## Worked example: elastic constant C13, bulk modulus and density for crystals that contain mercury

Below are 9 crystals that contain mercury. Their elastic constant C13, bulk modulus and density were computed at the rev-vdW-DF2 level with VASP.

\begin{tabular}{lrrrr}
\hline
crystal & structure & C13 (GPa) & bulk modulus (GPa) & density (g/cm³) \\
\hline
HgCl & I4/mmm & 18 & 22.86 & 7.1 \\
HgI & I4/mmm & 13 & 20.03 & 7.7 \\
HgGeSe & P3m1 & 17 & 19.04 & 7.6 \\
HgSnS2 & R3m & 22 & 34.05 & 6.1 \\
HgO & P3\_221 & 28 & 37.10 & 10.8 \\
Hg2ICl & I4mm & 14 & 19.57 & 7.3 \\
HgBr & I4/mmm & 16 & 21.78 & 7.6 \\
HgS & P3\_221 & 17 & 22.79 & 8.0 \\
HgF & I4/mmm & 45 & 44.88 & 9.7 \\
\hline
\end{tabular}

The bulk modulus and the elastic constant C13 go roughly hand in hand here. A higher bulk modulus generally comes with a higher elastic constant C13. An example against the trend is HgI compared with HgGeSe. With 20.03 GPa against 19.04 GPa, HgI has the higher bulk modulus. Its elastic constant C13, however, is lower: 13 GPa against 17 GPa. Look at the column for the elastic constant C13. Its largest entry, 45 GPa, is that of HgF. Its smallest entry, 13 GPa, is that of HgI.